### Crystals that contain carbon: mean nearest-neighbour distance, bulk modulus and density

This page collects calculated mean nearest-neighbour distance, bulk modulus and density for 15 crystals that contain carbon. The calculations used PET-OMAD-S in UPET.

```
crystal       structure  mean nearest-neighbour distance (Å)  bulk modulus (GPa)  density (g/cm³)
Ta4BC              I422                               2.4280                 258            15.88
Hf2TaC3            C2/m                               2.2493                 257            13.54
Ta3NbC4            C2/m                               2.2107                 300            12.94
ZrTaC2            P-3m1                               2.2599                 258            10.46
ZrHf3As3C          Amm2                               2.4686                 138            10.17
Zr5Hf3C2N6           Pm                               2.2591                 237             9.62
ZrHf2In3C6         P2/m                               2.3113                 178             9.20
ScTaC2             Imma                               2.2221                 234             9.13
WSiC2               R3m                               1.9241                 230             8.52
Ge7Pb3C2             Cm                               2.2957                  49             7.12
Ti3GaC2        P6_3/mmc                               2.2054                 157             5.38
MoSiC2             Ima2                               1.9183                 215             5.34
Cs2GeCS           P-6m2                               2.6701                  32             4.99
SiC         zinc blende                               1.8870                 213             3.22
Si7C3               R3m                               1.9790                 124             2.88
```

- In this table, bulk modulus and density tend to rise together.
- Compare WSiC2 (bulk modulus 230 GPa, density 8.52 g/cm³) with ZrHf3As3C (bulk modulus 138 GPa, density 10.17 g/cm³). Here the crystal with the higher bulk modulus has the lower density.
- The highest bulk modulus in the table belongs to Ta3NbC4, at 300 GPa. The lowest belongs to Cs2GeCS, at 32 GPa.
- The mean bulk modulus is 261 GPa for the 5 crystals that contain tantalum. It is 157 GPa for all other entries.